The density of states near the Fermi level and formation energy of 11 crystals of space group P2/m are tabulated below. I obtained them from calculations with PBE+D3(BJ), carried out in VASP.

| crystal | DOS within 0.2 eV of the Fermi level (states/eV per atom) | formation energy (eV/atom) |
|---|---|---|
| TaInSe4 | 0.2 | -0.5264 |
| ScTaP2Cl2 | 0.3 | -0.7641 |
| NbGaSe4 | 0.3 | -0.5214 |
| TaSnSe4 | 0.4 | -0.5390 |
| NbAlP2Cl2 | 0.4 | -0.4671 |
| NbSnS4 | 0.4 | -0.7546 |
| HfTaTe2S2 | 0.5 | -0.9418 |
| ZrWSe4 | 0.5 | -0.7675 |
| NbVSe4 | 0.5 | -0.7503 |
| TiVS4 | 0.6 | -1.1751 |
| YScCl2 | 1.1 | -1.5220 |

I see a tendency for the density of states near the Fermi level to run against the formation energy: where the formation energy is higher, the density of states near the Fermi level is mostly lower. An example against the trend: TaSnSe4 has a higher formation energy than ScTaP2Cl2, -0.5390 eV/atom compared with -0.7641 eV/atom, and still a higher density of states near the Fermi level, 0.4 states/eV per atom compared with 0.3 states/eV per atom. NbAlP2Cl2 and TaInSe4 do not follow the tendency either. With -0.4671 eV/atom against -0.5264 eV/atom, NbAlP2Cl2 has the higher formation energy, but its density of states near the Fermi level is higher, at 0.4 states/eV per atom compared with 0.2 states/eV per atom for TaInSe4. Averaged over the 5 crystals that contain selenium, the formation energy is -0.6209 eV/atom, against -0.9375 eV/atom for the rest. No crystal in the table exceeds NbAlP2Cl2 in formation energy (-0.4671 eV/atom), and none falls below YScCl2 (-1.5220 eV/atom).